### Results for crystals of space group P3m1, elastic constant C11 and density

Below are 13 crystals of space group P3m1 with their elastic constant C11 and density. The values were calculated with rVV10, using the unnamed code. Calculations of this kind do not show whether all of these crystals can be made, and some of them exist only on paper.

| crystal | C11 (GPa) | density (g/cm³) |
|---|---|---|
| PbBr2 | 31.1 | 5.73 |
| SnBiBr | 37.6 | 7.23 |
| In4TeSeS2 | 60.2 | 4.98 |
| ScGeSnSbTe5 | 73.5 | 5.79 |
| Ga3InSe4 | 77.0 | 4.95 |
| Zr2Te3Se | 82.2 | 5.88 |
| Zr2TeSe2S | 93.0 | 5.19 |
| GeSnSeS3 | 111.1 | 4.44 |
| HfSnSeS3 | 118.7 | 5.42 |
| BaAlSiH | 123.3 | 3.75 |
| Mo2Te3Se | 123.7 | 7.18 |
| PtSeO | 211.6 | 10.18 |
| W2MoO6 | 490.6 | 8.87 |

Of the crystals in the table, PtSeO has the highest density, 10.18 g/cm³, and BaAlSiH the lowest density, 3.75 g/cm³. I see no clear link between the density and the elastic constant C11 here. Of the crystals, 4 contain sulfur. Their mean density is 5.01 g/cm³, that of the others 6.62 g/cm³.